Computed Poisson's ratio, longitudinal speed of sound and elastic constant C44 across crystals that contain beryllium

For 10 crystals that contain beryllium, the Poisson's ratio, longitudinal speed of sound and elastic constant C44 were calculated with PET-MAD-S 1.6 using UPET, and the table gives the results.

```
crystal	Poisson's ratio	longitudinal speed of sound (km/s)	C44 (GPa)
BeAuSb (P6_3mc)	0.40	3.197	20
BeAg2GeS4 (I-42m)	0.32	4.757	30
BeHgSn2As4 (I-4)	0.28	4.074	42
BeAgSb (P6_3mc)	0.36	3.459	16
BeCdTeSe (P3m1)	0.29	3.970	20
BeS (zinc blende)	0.22	8.838	87
Be2C (antifluorite)	0.06	13.857	194
Be2SiSnSb4 (I-4)	0.24	4.455	44
HfBeAg2S4 (I-42m)	0.40	4.019	11
Be5TeS4 (I-4m2)	0.24	7.172	73
```

Be2C has the highest elastic constant C44, 194 GPa, while HfBeAg2S4 has the lowest, 11 GPa. Crystals with a higher Poisson's ratio mostly have a lower elastic constant C44. Compare BeAuSb with BeAgSb: the Poisson's ratio is 0.40 against 0.36, while the elastic constant C44 is 20 GPa against 16 GPa, so BeAuSb has the higher elastic constant C44 despite the higher Poisson's ratio. Averaged over the 3 crystals that contain silver, the elastic constant C44 is 19 GPa, against 69 GPa for the rest.